### Computed ionisation energy and band gap for a set of films with (010) faces

Here you find 9 films with (010) faces with their ionisation energy and band gap, each calculated with PBE+D3(BJ) in VASP 6.6.1. All calculations use geometries relaxed beforehand with PBEsol.

| crystal | crystal structure | film | ionisation energy (eV) | band gap (eV) |
|---|---|---|---|---|
| Al2SiGeO7(010) | Cm | 11.8 Å | 7.1 | 2.9 |
| LiC(010) | Immm | 21.7 Å | 6.2 | 2.6 |
| SiGeO4(010) | Cmmm | 15.3 Å | 7.6 | 2.2 |
| Al2GaP3(010) | Imm2 | 11.6 Å | 5.5 | 1.3 |
| Cd2SnO4(010) | Pbam | 10.0 Å | 5.9 | 0.7 |
| Ga3InP4(010) | Cm | 5.9 Å | 5.3 | 0.4 |
| AlIn2Sb2P(010) | Cm | 6.6 Å | 4.9 | 0.3 |
| Ba2Sn(010) | Pnma | 11.1 Å | 2.4 | 0.2 |
| InTe(010) | C2/m | 6.7 Å | 4.8 | 0.2 |

If you average the band gap over the 3 crystals that contain indium, you get 0.3 eV. For the remaining crystals you get 1.7 eV. In general, a higher ionisation energy goes with a larger band gap in this table. SiGeO4(010) does not fit this tendency: its ionisation energy is higher than that of Al2SiGeO7(010) (7.6 eV against 7.1 eV), yet its band gap is smaller, 2.2 eV against 2.9 eV.